## Calculated values of volume per atom and band gap, crystals of space group P1 that contain aluminium

For 7 crystals of space group P1 that contain aluminium, the volume per atom and band gap were calculated with PBEsol in VASP. The results are given below. The mean atomic mass is computed from the formula and is not an output of the calculations.

```
crystal     volume per atom (Å³)  mean atomic mass (u)  band gap (eV)
ScAl3N4                    11.21                 22.74            3.4
Sc5Al11N16                 11.53                 23.30            3.5
GaAlN2                     10.90                 31.18            2.9
TiAl3                      15.89                 32.20            0.0
Ga3AlN4                    11.13                 36.52            2.3
Al2Cu                      15.89                 39.17            0.0
AlGaInBAs4                 21.59                 65.25            0.1
```

The 4 crystals that contain nitrogen have a mean band gap of 3.0 eV, against 0.0 eV for the others. Crystals with a higher mean atomic mass tend to have a smaller band gap, though not without exception. AlGaInBAs4 is an exception to this: its mean atomic mass is higher than that of TiAl3 (65.25 u against 32.20 u), yet its band gap is larger (0.1 eV against 0.0 eV).